The table below lists the density and mean nearest-neighbour distance of 10 crystals of four elements, which I calculated with PBE in VASP. The calculations used PBE, which usually gives slightly larger volumes than measurement and hence slightly lower densities.

| crystal | structure | density (g/cm³) | mean nearest-neighbour distance (Å) |
|---|---|---|---|
| YSnSbS4 | I-4m2 | 4.3 | 2.74 |
| Cu4Sn4AsP3 | P-43m | 5.8 | 2.71 |
| Zn5CdTeS5 | P3m1 | 4.5 | 2.41 |
| CoNiPt2Si2 | R3m | 11.2 | 2.31 |
| Zr2HfTiN4 | P2/m | 8.4 | 2.23 |
| Hf3Cr3CN5 | P3m1 | 10.2 | 2.14 |
| ScAl2In2N5 | C2/m | 6.0 | 2.13 |
| CaSc2SnO6 | R-3 | 4.2 | 2.09 |
| Al2FeRuO6 | C2/m | 4.2 | 1.87 |
| W2GeSnO10 | Pm | 4.7 | 1.86 |

The smallest mean nearest-neighbour distance in this set is that of W2GeSnO10 (1.86 Å), and the largest is that of YSnSbS4 (2.74 Å). For these crystals, knowing the mean nearest-neighbour distance says little about the density. Although their mean nearest-neighbour distances are almost equal, at 2.14 Å for Hf3Cr3CN5 and 2.13 Å for ScAl2In2N5, the density differs clearly: 10.2 g/cm³ against 6.0 g/cm³.